Calculated formation energy and mean nearest-neighbour distance for crystals of the Cu3Au type

For 13 crystals of the Cu3Au type, the table gives formation energy and mean nearest-neighbour distance. Everything in it was computed with PET-MAD-S 1.6 in UPET 0.3.1.

```
crystal  formation energy (eV/atom)  mean nearest-neighbour distance (Å)
YIn3                          -0.54                                 3.26
Mg3Sc                         -0.03                                 3.20
ZrAl3                         -0.51                                 2.90
AlPb3                          0.23                                 3.44
W3Mo                           0.55                                 2.83
Ag3Au                         -0.05                                 2.92
MgAg3                         -0.12                                 2.92
Ca3Pb                         -0.47                                 3.57
ZnPt3                         -0.38                                 2.75
AgPd3                         -0.01                                 2.80
CuAu3                         -0.01                                 2.84
CdPt3                         -0.24                                 2.83
HgPt3                          0.02                                 2.86
```

There's no clear trend linking the mean nearest-neighbour distance to the formation energy among these crystals. Ca3Pb has the largest mean nearest-neighbour distance in the table (3.57 Å), and ZnPt3 has the smallest mean nearest-neighbour distance (2.75 Å).